**Calculated ionisation energy, band gap and electron affinity of films with (100) faces**

Calculations with HSE06@PBE in GPAW 26.7.0 provided the ionisation energy, band gap and electron affinity of 10 films with (100) faces, which are summarized in the table below. Structural relaxation had been done separately, with r2SCAN, prior to the calculations reported here.

```
crystal          crystal structure             film  ionisation energy (eV)  band gap (eV)  electron affinity (eV)
GeSnO4(100)                P-42_1m            6.9 Å                   9.293          3.403                   5.891
HfSnO4(100)                   Cmmm           13.4 Å                   8.708          3.176                   5.531
ZrHfS4(100)                  I-4m2           10.1 Å                   6.668          1.999                   4.669
Cd3Se2S(100)                  Imm2            4.3 Å                   6.410          2.807                   3.603
Cd2TeSe(100)                Pmn2_1            6.7 Å                   5.931          2.170                   3.761
Si3Sn(100)                  Pmn2_1  4.0 Å, H-capped                   5.402          2.666                   2.736
AlIn2As3(100)                I-4m2            8.4 Å                   5.347          1.653                   3.694
Ga6Sb2AsP3(100)                 C2           12.3 Å                   5.227          1.431                   3.796
Al2B3As5(100)                   C2            4.1 Å                   4.758          0.732                   4.026
BaCdSbF(100)                P4/nmm            9.1 Å                   3.406          1.287                   2.119
```

The ionisation energy and the band gap tend to rise together: a higher ionisation energy usually comes with a larger band gap. An exception is found in ZrHfS4(100) and Si3Sn(100). The ionisation energy is 6.668 eV for ZrHfS4(100) and 5.402 eV for Si3Sn(100), so ZrHfS4(100) has the higher ionisation energy, while its band gap, 1.999 eV, is smaller than that of Si3Sn(100), 2.666 eV.

At the upper end of the band gap column stands GeSnO4(100) with 3.403 eV. At the lower end stands Al2B3As5(100) with 0.732 eV. The mean band gap is 1.726 eV for the crystals outside the group of 3 that contain tin, and 3.082 eV within that group.